## The ionisation energy, electron affinity and band gap of single layers that contain selenium

For 12 single layers that contain selenium we tabulate the ionisation energy, electron affinity and band gap. These are computed results, obtained with r2SCAN using VASP.

```
crystal        ionisation energy (eV)  electron affinity (eV)  band gap (eV)
VSeS                             6.05                    5.46          0.591
Zr2Hf2Te3Se4S                    5.27                    4.98          0.295
PbAsSe                           5.98                    5.01          0.973
Bi2Sb4Se9                        5.72                    4.96          0.765
Zr3HfTe2Se4S2                    5.36                    4.97          0.394
HfSe3                            5.57                    4.75          0.818
HfTiSe4                          5.64                    5.38          0.253
Bi5SbSe9                         5.95                    4.99          0.966
ZrSe2                            6.02                    5.12          0.904
ZrSnSe4                          6.25                    6.21          0.000
Sc2TeSe2                         5.75                    4.84          0.910
TiPt2TeSe4S                      4.97                    4.75          0.219
```

The highest ionisation energy in the table belongs to ZrSnSe4, at 6.25 eV, and the lowest to TiPt2TeSe4S, at 4.97 eV. The ionisation energy and the electron affinity tend to rise together: a higher ionisation energy mostly goes with a larger electron affinity. Compare Bi5SbSe9 with HfTiSe4. The ionisation energy is 5.95 eV for Bi5SbSe9 and 5.64 eV for HfTiSe4, so Bi5SbSe9 has the higher ionisation energy, but its electron affinity is smaller: 4.99 eV against 5.38 eV. The mean ionisation energy is 5.34 eV among the 4 crystals that contain tellurium and 5.90 eV among those that do not.